Mean nearest-neighbour distance, density and formation energy in crystals of space group I-4m2 that contain arsenic from calculations

The table below gives the mean nearest-neighbour distance, density and formation energy for 8 crystals of space group I-4m2 that contain arsenic. All numbers come from PET-MAD-S 1.6 calculations run in UPET 0.3.1.

```
crystal     mean nearest-neighbour distance (Å)  density (g/cm³)  formation energy (eV/atom)
AlGa2Sb2As                                 2.73              6.1                      0.0684
Ga5Sb4As                                   2.61              5.5                     -0.2634
Al3Sb2As                                   2.59              4.1                     -0.3499
MgCuAsCl                                   2.54              4.2                     -0.5720
Al2InAs3                                   2.49              4.4                     -0.5235
RbZn2AsS                                   2.49              4.0                     -0.6629
Ga2InAs2P                                  2.46              5.1                     -0.4120
Ga5As4P                                    2.43              5.1                     -0.4541
```

- The formation energy and the density seem to rise together. There may be exceptions to this.
- One exception can be seen when Al3Sb2As is compared with Al2InAs3. Al3Sb2As has the higher formation energy, -0.3499 eV/atom against -0.5235 eV/atom. But its density is lower, 4.1 g/cm³ against 4.4 g/cm³.
- The highest formation energy in the table belongs to AlGa2Sb2As (0.0684 eV/atom). The lowest formation energy belongs to RbZn2AsS (-0.6629 eV/atom).